Minimum direct gaps of crystals of three elements from calculation

We calculated the minimum direct gaps of 9 crystals of three elements with PBE as implemented in VASP 6.6.1, and the table that follows reports the values obtained. The mean atomic mass listed for each crystal follows from its formula alone and does not come from the calculations.

| crystal | mean atomic mass (u) | minimum direct gap (eV) |
|---|---|---|
| La3YO6 (Cm) | 60 | 3.96 |
| ZnBeO2 (Pmn2_1) | 27 | 2.28 |
| K2Ge2Se5 (P2_1/m) | 69 | 1.82 |
| Hf2S3O (P2_1) | 78 | 1.61 |
| Ga2HgS4 (I-4) | 67 | 1.52 |
| PbSnS2 (Pmc2_1) | 98 | 1.15 |
| Cs5AgSe3 (P-62m) | 112 | 1.07 |
| Ga2AsP (Pmc2_1) | 61 | 0.82 |
| Pb6SeS5 (P2/m) | 124 | 0.44 |

The calculated minimum direct gap reaches its largest value for La3YO6, namely 3.96 eV, and its smallest for Pb6SeS5, namely 0.44 eV. Crystals with a higher mean atomic mass tend to have a smaller minimum direct gap, although the trend is not strict. One pair that departs from this trend is Hf2S3O and Ga2AsP. Although the mean atomic mass of Hf2S3O is higher (78 u compared with 61 u), its minimum direct gap of 1.61 eV is larger than the 0.82 eV found for Ga2AsP. With mean atomic mass values of 60 u and 61 u, La3YO6 and Ga2AsP are nearly equal in this respect, while their minimum direct gap values, 3.96 eV and 0.82 eV, are clearly apart.